## Results: mean nearest-neighbour distance, density and formation energy of crystals of three elements

The values of mean nearest-neighbour distance, density and formation energy shown here for 7 crystals of three elements come from r2SCAN+D4 calculations carried out in the unnamed plane-wave code.

| crystal | structure | mean nearest-neighbour distance (Å) | density (g/cm³) | formation energy (eV/atom) |
|---|---|---|---|---|
| Na3SI | Pm-3m | 2.85 | 2.596 | -1.388 |
| Al2TeS2 | I4_1md | 2.33 | 3.232 | -1.071 |
| K3SI | R3 | 3.15 | 2.154 | -1.436 |
| Ga5InN6 | P3m1 | 1.95 | 6.355 | -0.578 |
| Hg2SeS | I-42d | 2.59 | 7.757 | -0.251 |
| In4Se3S | Pm | 2.60 | 5.204 | -0.691 |
| Sb4Te3S3 | C2/m | 2.76 | 5.437 | -0.174 |

Crystals with a higher density mostly show a higher formation energy as well, with some exceptions. One exception is Ga5InN6 against Sb4Te3S3: Ga5InN6 has the higher density (6.355 g/cm³ against 5.437 g/cm³), yet its formation energy is lower, at -0.578 eV/atom compared with -0.174 eV/atom. Of all the entries, Sb4Te3S3 comes out with the highest formation energy (-0.174 eV/atom) and K3SI with the lowest formation energy (-1.436 eV/atom).